## Crystals of three elements and their minimum direct gap and longitudinal speed of sound

The table holds calculated minimum direct gap and longitudinal speed of sound. It covers 11 crystals of three elements. The calculations used PBEsol in GPAW. Mean atomic mass comes from the chemical formula alone, not from the calculations.

<table>
<tr><th>crystal</th><th>structure</th><th>minimum direct gap (eV)</th><th>longitudinal speed of sound (km/s)</th><th>mean atomic mass (u)</th></tr>
<tr><td>HfPtSi</td><td>half-Heusler</td><td>2.1</td><td>4.7</td><td>133.9</td></tr>
<tr><td>Mg3Ag2Te4</td><td>P-43m</td><td>0.8</td><td>3.4</td><td>88.8</td></tr>
<tr><td>Cd2SeS</td><td>I-42d</td><td>0.7</td><td>3.9</td><td>84.0</td></tr>
<tr><td>BeCd2Se3</td><td>P3m1</td><td>0.9</td><td>3.9</td><td>78.5</td></tr>
<tr><td>Cs2PdF6</td><td>Fm-3m</td><td>2.3</td><td>2.3</td><td>54.0</td></tr>
<tr><td>NbCu3S4</td><td>P-43m</td><td>2.1</td><td>4.4</td><td>51.5</td></tr>
<tr><td>Al4As3P</td><td>P3m1</td><td>1.7</td><td>6.2</td><td>45.5</td></tr>
<tr><td>Ca4P2O</td><td>I4/mmm</td><td>1.4</td><td>6.9</td><td>34.0</td></tr>
<tr><td>YAlO3</td><td>cubic perovskite</td><td>3.4</td><td>8.7</td><td>32.8</td></tr>
<tr><td>Si7SnC8</td><td>F-43m</td><td>1.3</td><td>10.5</td><td>25.7</td></tr>
<tr><td>NaMgF3</td><td>Cmcm</td><td>6.7</td><td>5.9</td><td>20.9</td></tr>
</table>

The longitudinal speed of sound ranges from 2.3 km/s for Cs2PdF6 to 10.5 km/s for Si7SnC8. In most cases a higher longitudinal speed of sound goes with a lower mean atomic mass. This is a tendency, not a law. Compare HfPtSi and Cs2PdF6. The longitudinal speed of sound of HfPtSi is higher: 4.7 km/s against 2.3 km/s. But its mean atomic mass is higher: 133.9 u against 54.0 u.